This table brings together 8 crystals that contain phosphorus and their densities of states near the Fermi level. The numbers come from optB88-vdW calculations run in VASP. The structures used here come from an earlier relaxation with PBE. Unlike the other columns, the mean atomic mass needs no calculation: it comes straight from the formula.

| crystal | DOS within 0.2 eV of the Fermi level (states/eV per atom) | mean atomic mass (u) |
|---|---|---|
| CrP (NiAs type) | 0.63 | 41.48 |
| In2SbP (R3m) | 0.07 | 95.59 |
| Cs2ZrAsP (Immm) | 1.16 | 92.59 |
| HfVAsP (Imm2) | 0.66 | 83.83 |
| Mo2AsP (Pmc2_1) | 0.59 | 74.45 |
| NbVAsP (Imm2) | 0.35 | 62.44 |
| MgIrP2 (R3m) | 0.50 | 69.62 |
| TaVAsP (Imm2) | 0.35 | 84.45 |

Of all the crystals in the table, Cs2ZrAsP has the highest density of states near the Fermi level at 1.16 states/eV per atom, while In2SbP has the lowest density of states near the Fermi level at 0.07 states/eV per atom. Sorting by mean atomic mass leaves the density of states near the Fermi level scattered without a clear pattern.